For 10 crystals with the Heusler structure, the following table gives the maximum zone-centre phonon frequency without LO shift, minimum optical phonon frequency and lattice parameter a. These values come from calculations with LDA, carried out in the unnamed plane-wave code.

```
crystal  max. phonon at Γ, no LO shift (cm⁻¹)  min. optical phonon at Γ (cm⁻¹)  a (Å)
MnAlCo2                                 365.9                           252.51   5.56
AlFe2Mo                                 360.7                           209.58   5.73
AlCo2Mo                                 336.2                           165.75   5.76
AlOs2Mo                                 320.5                           181.09   6.06
AlRu2Mo                                 320.1                           152.71   6.02
AlNi2Mo                                 313.6                           143.56   5.79
Mg2AgAu                                 265.0                            81.37   6.44
Ca2AgAu                                 213.1                            57.82   7.07
Ta2HgMo                                 189.0                           117.47   6.49
Cd2AgAu                                 138.3                            89.80   6.54
```

The lattice parameter a ranges from 5.56 Å for MnAlCo2 up to 7.07 Å for Ca2AgAu, so these two crystals mark the smallest and the largest lattice parameter a in the table. The table suggests that the lattice parameter a runs against the maximum zone-centre phonon frequency without LO shift, so that a higher maximum zone-centre phonon frequency without LO shift generally goes along with a smaller lattice parameter a. AlOs2Mo and AlNi2Mo run against this tendency. AlOs2Mo has the higher maximum zone-centre phonon frequency without LO shift (320.5 cm⁻¹ against 313.6 cm⁻¹), while its lattice parameter a of 6.06 Å is larger than the 5.79 Å of AlNi2Mo. Among the crystals in the table, 6 contain aluminium. Their mean lattice parameter a is 5.82 Å, whereas the mean for the others is 6.63 Å.